## Crystals that contain oxygen compared by net spin moment per atom, density and mean nearest-neighbour distance

Listed here are 7 crystals that contain oxygen together with their net spin moment per atom, density and mean nearest-neighbour distance, each obtained from a PW91 calculation in SIESTA 5.4.2.

| crystal | structure | net moment per atom (μB) | density (g/cm³) | mean nearest-neighbour distance (Å) |
|---|---|---|---|---|
| MnO2 | rutile | 1.0 | 5.1 | 1.892 |
| LiMnPO4 | I-4 | 0.7 | 2.9 | 1.704 |
| TiV2WO8 | Pm | 0.3 | 6.0 | 1.919 |
| CrInAsO6 | P312 | 0.2 | 5.8 | 1.964 |
| Hf2TiVO8 | Cm | 0.1 | 6.0 | 1.902 |
| Hf2TiNbO8 | Cm | 0.1 | 6.2 | 1.952 |
| NiO | R-3m | 0.0 | 6.8 | 2.094 |

The net spin moment per atom ranges from 0.0 μB for NiO to 1.0 μB for MnO2. Crystals with a larger net spin moment per atom tend to have a lower density, though the trend is not strict. Not every pair follows it, however. For MnO2 the net spin moment per atom is 1.0 μB and for LiMnPO4 it is 0.7 μB, so MnO2 has the larger net spin moment per atom, but its density of 5.1 g/cm³ is higher than the 2.9 g/cm³ found for LiMnPO4. The 3 crystals that contain titanium have a mean net spin moment per atom of 0.2 μB, while the remaining ones average 0.5 μB.